Calculated volume per atom and formation energy of crystals that contain niobium

Below are calculated volume per atom and formation energy for 10 crystals that contain niobium. The method throughout is rVV10, and the code is the unnamed code.

| crystal | structure | volume per atom (Å³) | formation energy (eV/atom) |
|---|---|---|---|
| NbMo2Sn2S10 | P-3m1 | 20.784 | -0.64 |
| TaNbCN | Pmm2 | 11.490 | -0.71 |
| Nb2W2Te4Se3S | P3m1 | 24.363 | -0.41 |
| Nb3SeS5 | R3 | 20.386 | -1.08 |
| Nb2W2Te4SeS3 | P3m1 | 23.618 | -0.49 |
| LaNbPb2O6 | Pmm2 | 17.761 | -2.36 |
| Nb4Te5S3 | Cm | 25.313 | -0.67 |
| NbSn3S8 | P-3m1 | 23.199 | -0.61 |
| TaNbTeSe3 | P3m1 | 24.291 | -0.64 |
| ScNbGe2F6 | Amm2 | 15.088 | -2.30 |

No crystal in the table has a volume per atom above that of Nb4Te5S3 (25.313 Å³) or below that of TaNbCN (11.490 Å³). On the whole, the formation energy goes up as the volume per atom goes up. Expect some exceptions. Take Nb4Te5S3 (volume per atom 25.313 Å³, formation energy -0.67 eV/atom) and Nb2W2Te4SeS3 (volume per atom 23.618 Å³, formation energy -0.49 eV/atom). The first has the larger volume per atom, but its formation energy is lower, which goes against the trend. If we take only the 4 crystals that contain tellurium, the volume per atom averages 24.396 Å³. Over the remaining crystals it averages 18.118 Å³.